# Computed lattice parameter c and volume per atom for crystals of space group Pmmm that contain gold

The lattice parameter c and volume per atom below are computed values. We got them with PET-MAD-S 1.6 in UPET, for 6 crystals of space group Pmmm that contain gold. The mean atomic mass is here for reference. It's fixed by the formula, not computed.

| crystal | c (Å) | mean atomic mass (u) | volume per atom (Å³) |
|---|---|---|---|
| AlAuPt10P2 | 7.870 | 160 | 15.325 |
| AlAuPt10As2 | 7.932 | 166 | 15.978 |
| LiCdAu2Pt4 | 7.874 | 162 | 16.024 |
| AgAu7 | 8.299 | 186 | 17.768 |
| In3AuP4 | 11.468 | 83 | 20.777 |
| BaLaAu10 | 8.202 | 187 | 21.909 |

Now compare the lattice parameter c with the volume per atom. A larger lattice parameter c mostly comes with a larger volume per atom. Here's an exception. The lattice parameter c of AlAuPt10As2, 7.932 Å, is larger than the 7.874 Å of LiCdAu2Pt4. Even so, the volume per atom of AlAuPt10As2 is smaller: 15.978 Å³, where LiCdAu2Pt4 has 16.024 Å³.